# Results for crystals of two elements: calculated density, volume per atom and band gap

The 6 crystals of two elements considered here were each calculated with PBE+D3(BJ), using the unnamed plane-wave code, and their density, volume per atom and band gap are collected in the table.

\begin{tabular}{lrrrr}
\hline
crystal & structure & density (g/cm³) & volume per atom (Å³) & band gap (eV) \\
\hline
BaF2 & fluorite & 4.87 & 19.93 & 6.8 \\
MgH2 & CdCl2 type & 1.44 & 10.12 & 2.7 \\
SnSe & GeS type & 6.25 & 26.26 & 0.5 \\
WC & WC type & 15.74 & 10.33 & 0.0 \\
YZr2 & R-3m & 6.03 & 24.90 & 0.0 \\
Mo3Si & Pm-3n & 9.15 & 14.33 & 0.0 \\
\hline
\end{tabular}

On the whole, a larger band gap is accompanied by a lower density. One departure from the trend concerns BaF2 and MgH2. With 6.8 eV against 2.7 eV, BaF2 has the larger band gap, but its density (4.87 g/cm³) is higher than that of MgH2 (1.44 g/cm³).

It is known that PBE+D3(BJ) usually gives band gaps smaller than those measured.